Computed band gaps of crystals of space group P4/nmm

We calculated band gaps for 12 crystals of space group P4/nmm. The method was HSE06 and the program was VASP. The results are collected in the table below. Before these calculations, each structure had been relaxed with rev-vdW-DF2. The mean atomic mass follows from the formula alone. No calculation of the crystal is needed for it.

```
crystal  band gap (eV)  mean atomic mass (u)
BaO               4.72                 76.66
SrO               4.69                 51.81
CaPbCl4           4.22                 64.85
CaGeCl4           4.09                 42.42
CaSnCl4           3.78                 50.10
MgSnO2            2.79                 43.75
PbO               1.99                111.60
GeO               1.71                 44.31
GeSnO2            0.93                 55.83
Sn2PbO3           0.83                 82.10
SnS               0.63                 75.38
CuO               0.00                 39.77
```

The band gap is largest for BaO (4.72 eV) and smallest for CuO (0.00 eV). The band gap and the mean atomic mass show no clear relation in this table.